## Calculated maximum gap near the Fermi level, change in volume per atom, maximum atomic spin moment and distance to the site's neighbours of point defects in crystals that contain oxygen

The table below lists the maximum gap near the Fermi level, change in volume per atom, maximum atomic spin moment and distance to the site's neighbours of 9 point defects in crystals that contain oxygen, calculated with r2SCAN in the unnamed code.

```json
[
  {"crystal": "BiFeO3", "crystal structure": "R3c", "defect": "Zn-doped, cell of 30 atoms", "max. gap near the Fermi level (eV)": 1.155, "change in volume (%)": -4.204, "max. spin moment of an atom (μB)": 3.9, "mean distance to neighbours (Å)": 2.2106},
  {"crystal": "LuScAl2O6", "crystal structure": "P-3m1", "defect": "F-doped, cell of 30 atoms", "max. gap near the Fermi level (eV)": 4.538, "change in volume (%)": 1.121, "max. spin moment of an atom (μB)": 0.2, "mean distance to neighbours (Å)": 1.8853},
  {"crystal": "GeO2", "crystal structure": "P3_121", "defect": "Zn-doped, cell of 27 atoms", "max. gap near the Fermi level (eV)": 3.252, "change in volume (%)": 1.125, "max. spin moment of an atom (μB)": 0.5, "mean distance to neighbours (Å)": 1.8707},
  {"crystal": "MgZnO2", "crystal structure": "C2/m", "defect": "Au-doped, cell of 24 atoms", "max. gap near the Fermi level (eV)": 0.513, "change in volume (%)": 4.151, "max. spin moment of an atom (μB)": 0.5, "mean distance to neighbours (Å)": 2.2933},
  {"crystal": "TiO2", "crystal structure": "P6_222", "defect": "16.7% N", "max. gap near the Fermi level (eV)": 1.408, "change in volume (%)": 2.660, "max. spin moment of an atom (μB)": 0.6, "mean distance to neighbours (Å)": 1.9044},
  {"crystal": "Ni2SiO4", "crystal structure": "spinel", "defect": "3.12% C", "max. gap near the Fermi level (eV)": 1.260, "change in volume (%)": 0.209, "max. spin moment of an atom (μB)": 1.7, "mean distance to neighbours (Å)": 1.8965},
  {"crystal": "Al4SnO8", "crystal structure": "C2/m", "defect": "8.33% Pb", "max. gap near the Fermi level (eV)": 2.073, "change in volume (%)": 5.118, "max. spin moment of an atom (μB)": 0.1, "mean distance to neighbours (Å)": 2.2758},
  {"crystal": "CrReO4", "crystal structure": "P-43m", "defect": "In-doped, cell of 48 atoms", "max. gap near the Fermi level (eV)": 0.305, "change in volume (%)": 4.442, "max. spin moment of an atom (μB)": 3.4, "mean distance to neighbours (Å)": 2.3956},
  {"crystal": "In2Si2O7", "crystal structure": "C2/m", "defect": "Pb-doped, cell of 33 atoms", "max. gap near the Fermi level (eV)": 2.253, "change in volume (%)": 1.864, "max. spin moment of an atom (μB)": 0.2, "mean distance to neighbours (Å)": 2.3626}
]
```

Of all entries, F-doped LuScAl2O6 shows the largest maximum gap near the Fermi level and In-doped CrReO4 the smallest, with values of 4.538 eV and 0.305 eV. In general, a larger maximum gap near the Fermi level goes with a smaller maximum atomic spin moment, although the trend is not strict. The trend does not hold for Zn-doped GeO2 and Al4SnO8 with 8.33% Pb. Although the maximum gap near the Fermi level of Zn-doped GeO2 is larger, at 3.252 eV compared with 2.073 eV, its maximum atomic spin moment is larger: 0.5 μB against 0.1 μB. Likewise, Ni2SiO4 with 3.12% C has a larger maximum gap near the Fermi level than Au-doped MgZnO2 (1.260 eV versus 0.513 eV), while its maximum atomic spin moment is larger, at 1.7 μB against 0.5 μB.